Here we compare 10 crystals of three elements. We calculate their net spin moment per atom outside the frozen 4f shells and formation energy with PBE, using VASP.

| crystal | structure | net moment per atom, without frozen 4f (μB) | formation energy (eV/atom) |
|---|---|---|---|
| Nd7Fe4B9 | C2/m | 0.046 | -0.01 |
| Tm12Mn5Sb | Immm | 0.405 | -0.08 |
| SmMn5Ga7 | Imm2 | 0.715 | -0.22 |
| ErCrSb3 | Pbcm | 0.455 | -0.39 |
| Ho4FeAs | P4/mcc | 0.046 | -0.41 |
| Er4MnSb2 | I4/m | 0.121 | -0.53 |
| Dy3Ni3Ir2 | P6_3/mmc | 0.000 | -0.55 |
| TbNi2B2 | C2/c | 0.000 | -0.56 |
| Nd2NiSn3 | P6/mmm | 0.000 | -0.57 |
| HoNi4Si2 | Pnnm | 0.000 | -0.62 |

The formation energy and the net spin moment per atom outside the frozen 4f shells mostly go up together in this table. The tendency fails for Nd7Fe4B9 against ErCrSb3: the formation energy of Nd7Fe4B9 is higher (-0.01 eV/atom versus -0.39 eV/atom), and still its net spin moment per atom outside the frozen 4f shells is smaller (0.046 μB versus 0.455 μB).